**Values of volume per atom, maximum zone-centre phonon frequency without LO shift and density in crystals that contain molybdenum**

The table lists the volume per atom, maximum zone-centre phonon frequency without LO shift and density of 11 crystals that contain molybdenum. All values come from calculations with LDA in SIESTA.

```
crystal    structure  volume per atom (Å³)  max. phonon at Γ, no LO shift (cm⁻¹)  density (g/cm³)
MoSiC2         P-4m2                 11.55                                   736            5.321
WMoO6           Pmm2                 13.54                                   999            5.761
TaMoS4          Pmmn                 17.46                                   423            6.422
AlMoN2         P-3m1                  8.96                                   740            6.990
MoC      zinc blende                 12.45                                   624            7.198
TiMoN2          Pmm2                  9.49                                   645            7.513
MoTeSe         P-6m2                 21.93                                   336            7.634
ZrMoN2         P-3m1                 10.73                                   588            8.325
NbMo       CsCl type                 16.06                                   261            9.765
HfMo2    cubic Laves                 17.19                                   360           11.924
AuMo       CsCl type                 16.01                                   130           15.195
```

In most pairs of crystals, the one with the higher density has the lower maximum zone-centre phonon frequency without LO shift. One exception involves TiMoN2 and TaMoS4. The density of TiMoN2 (7.513 g/cm³) exceeds that of TaMoS4 (6.422 g/cm³), while its maximum zone-centre phonon frequency without LO shift (645 cm⁻¹) is higher than that of TaMoS4 (423 cm⁻¹). No crystal here exceeds WMoO6 in maximum zone-centre phonon frequency without LO shift (999 cm⁻¹), and none falls below AuMo (130 cm⁻¹).